Sheets that contain selenium: calculated electron affinity and effective electron mass

For 9 sheets that contain selenium, we calculated the electron affinity and effective electron mass with r2SCAN+D3(BJ), using VASP. The results are collected in the table below.

| crystal | form | electron affinity (eV) | electron mass (mₑ) |
|---|---|---|---|
| Sb2TeSe2 | single layer | 4.57 | 0.12 |
| W2SeS3 | 2 layers | 3.67 | 0.31 |
| W2Se3S | single layer | 3.69 | 0.34 |
| WTeSe | single layer | 3.66 | 0.36 |
| Sn2SeS3 | 2 layers | 5.20 | 0.36 |
| Hf3Se5S | single layer | 4.91 | 0.38 |
| WMoSe2S2 | 3 layers | 4.12 | 0.42 |
| MoSe2 | single layer | 3.98 | 0.50 |
| WSeS | 4 layers | 3.58 | 0.56 |

Sorting the crystals by effective electron mass does not bring any clear order into their electron affinities.